# Calculated density and volume per atom of crystals of space group P6_3/mmc

Calculations with SevenNet-l3i5 in SevenNet 0.13.0 have now been completed for 7 crystals of space group P6_3/mmc, and the table presents the resulting density and volume per atom. The mean atomic mass is included for reference. It is obtained from the formula and does not depend on the calculations.

| crystal | density (g/cm³) | mean atomic mass (u) | volume per atom (Å³) |
|---|---|---|---|
| Na2Te | 3.295 | 57.9 | 29.160 |
| Cd5Cu2 | 8.604 | 98.4 | 19.002 |
| Nb2AsC | 7.750 | 68.2 | 14.610 |
| Na3P | 1.767 | 25.0 | 23.480 |
| Cu3Sn | 8.882 | 77.3 | 14.459 |
| InNi2 | 9.163 | 77.4 | 14.027 |
| Pt2Si | 15.239 | 139.4 | 15.191 |

On the whole, volume per atom and density move in opposite directions across the table, although individual crystals depart from this. This does not hold for Pt2Si and Cu3Sn. The volume per atom is 15.191 Å³ for Pt2Si and 14.459 Å³ for Cu3Sn, while the density is 15.239 g/cm³ and 8.882 g/cm³, so the density of Pt2Si is higher. Since density is the mean atomic mass divided by the volume per atom, the greater mean atomic mass of Pt2Si (139.4 u, against 77.3 u for Cu3Sn) more than offsets its larger volume per atom and makes it the denser crystal. The largest volume per atom in the table belongs to Na2Te (29.160 Å³), the smallest to InNi2 (14.027 Å³).